A table of ionisation energy, electron affinity and minimum direct gap for films that contain carbon

Using VASP with LDA, the ionisation energy, electron affinity and minimum direct gap were calculated for 15 films that contain carbon. The table below shows what came out.

| crystal | crystal structure | film | ionisation energy (eV) | electron affinity (eV) | minimum direct gap (eV) |
|---|---|---|---|---|---|
| GeSn2C(11-20) | R3m | 5.8 Å | 4.6 | 4.409 | 0.40 |
| Si3Ge3Sn2C2(11-20) | R3m | 3.7 Å | 4.8 | 4.556 | 0.41 |
| SiSn2C(11-20) | R3m | 3.8 Å | 4.7 | 4.414 | 0.45 |
| SiPbC2(11-20) | P3m1 | 5.1 Å | 4.9 | 4.585 | 0.47 |
| Si3GeSnC3(11-20) | P3m1 | 6.7 Å | 4.8 | 4.432 | 0.58 |
| Si3Ge2C(11-20) | P3m1 | 3.6 Å | 5.1 | 4.588 | 0.71 |
| Si2GeC(100) | Pmn2_1 | 8.4 Å | 5.0 | 4.666 | 0.73 |
| Si2GeSnC2(11-20) | P3m1 | 3.5 Å | 4.9 | 4.345 | 0.94 |
| Si2Ge2SnC(100) | Imm2 | 3.8 Å | 5.2 | 4.336 | 1.16 |
| Al4C3(11-20) | R-3m | 8.3 Å | 5.0 | 4.034 | 1.17 |
| HfSiC2(11-20) | P3m1 | 6.7 Å | 4.1 | 2.936 | 1.19 |
| SnC(110) | zinc blende | 8.9 Å, H-capped | 4.7 | 2.942 | 1.87 |
| SiC(110) | zinc blende | 9.2 Å, H-capped | 5.2 | 3.308 | 1.94 |
| BaCO3(001) | Pnma | 17.7 Å | 4.4 | 0.736 | 3.67 |
| CO2(100) | P4_12_12 | 4.0 Å | 8.1 | 3.683 | 4.49 |

The crystal with the largest minimum direct gap is CO2(100) (4.49 eV), and the one with the smallest minimum direct gap is GeSn2C(11-20) (0.40 eV). There is a tendency in the table: where the minimum direct gap is larger, the electron affinity is usually smaller. It is a tendency, not a strict law, so some crystals may not follow it. We can see an exception when we compare Si2GeC(100) with GeSn2C(11-20). Si2GeC(100) has the larger minimum direct gap (0.73 eV against 0.40 eV), and yet its electron affinity of 4.666 eV is larger than the 4.409 eV of GeSn2C(11-20). The 10 crystals that contain silicon have a mean minimum direct gap of 0.86 eV, while the rest have a mean of 2.32 eV.